### Table of bulk modulus, longitudinal speed of sound and mean nearest-neighbour distance for crystals that contain aluminium

I ran MACE-MPA-0 calculations in MACE 0.3.16 for 8 crystals that contain aluminium and collected their bulk modulus, longitudinal speed of sound and mean nearest-neighbour distance in the table below.

```
crystal	structure	bulk modulus (GPa)	longitudinal speed of sound (km/s)	mean nearest-neighbour distance (Å)
AlGaCu2Te2Se2	C2	51.07	3.949	2.500
Mg2Mn3AlSe8	R-3m	58.66	4.248	2.583
AlCo2Sb	Pmn2_1	134.65	5.141	2.478
AlInCdO4	Imma	141.56	5.996	2.024
Sc3AlN4	P-6m2	163.61	8.494	2.101
Ti3AlCo4	Im-3m	164.61	6.087	2.547
VMn2Al	Heusler	177.59	6.763	2.510
TiAl3O6	R3	215.01	9.440	1.885
```

Sorting the table by bulk modulus puts most crystals in a similar order by longitudinal speed of sound, so a higher bulk modulus usually means a higher longitudinal speed of sound. An example against the trend: Ti3AlCo4 has a higher bulk modulus than Sc3AlN4, 164.61 GPa compared with 163.61 GPa, and still a lower longitudinal speed of sound, 6.087 km/s compared with 8.494 km/s.

The bulk modulus ranges from 51.07 GPa for AlGaCu2Te2Se2 to 215.01 GPa for TiAl3O6. I compared Sc3AlN4 and Ti3AlCo4: the bulk modulus is 163.61 GPa for Sc3AlN4 and 164.61 GPa for Ti3AlCo4, nearly equal, while the longitudinal speed of sound is 8.494 km/s for Sc3AlN4 and 6.087 km/s for Ti3AlCo4.